**Crystals of space group P6_3/mmc compared by mean nearest-neighbour distance, minimum optical phonon frequency and density**

This table covers 13 crystals of space group P6_3/mmc. Its columns hold the mean nearest-neighbour distance, minimum optical phonon frequency and density, which we obtain from PBEsol calculations in the unnamed plane-wave code.

| crystal | mean nearest-neighbour distance (Å) | min. optical phonon at Γ (cm⁻¹) | density (g/cm³) |
|---|---|---|---|
| PbTiO3 | 2.0627 | -92.83 | 8.08 |
| YTi2N | 2.3284 | -47.50 | 5.16 |
| NaAuSe | 2.7716 | 28.85 | 7.32 |
| CoAgO2 | 1.9494 | 43.83 | 7.71 |
| Na3As | 2.9369 | 60.00 | 2.42 |
| Nb2Al3Pt | 2.6117 | 82.74 | 8.30 |
| Cu3Sn | 2.6007 | 85.04 | 9.28 |
| TaCr2 | 2.5354 | 86.11 | 11.72 |
| YC6 | 1.6090 | 92.66 | 3.78 |
| Nb2AsC | 2.3232 | 114.90 | 8.07 |
| YN | 2.3033 | 117.95 | 5.10 |
| Nb2PC | 2.2971 | 125.38 | 7.13 |
| HfBeSi | 2.3388 | 130.79 | 8.65 |

We find the highest minimum optical phonon frequency for HfBeSi, at 130.79 cm⁻¹, and the lowest minimum optical phonon frequency for PbTiO3, at -92.83 cm⁻¹. Here the mean nearest-neighbour distance gives no clear guide to the minimum optical phonon frequency. The 3 crystals that contain carbon have a mean minimum optical phonon frequency of 110.98 cm⁻¹, while the others average 49.50 cm⁻¹. YTi2N and Nb2PC have nearly the same mean nearest-neighbour distance, 2.3284 Å and 2.2971 Å, yet their minimum optical phonon frequency differs clearly: -47.50 cm⁻¹ against 125.38 cm⁻¹.

When the table shows a frequency below zero, it reports an imaginary mode. That mode signals that the structure is not stable as it stands.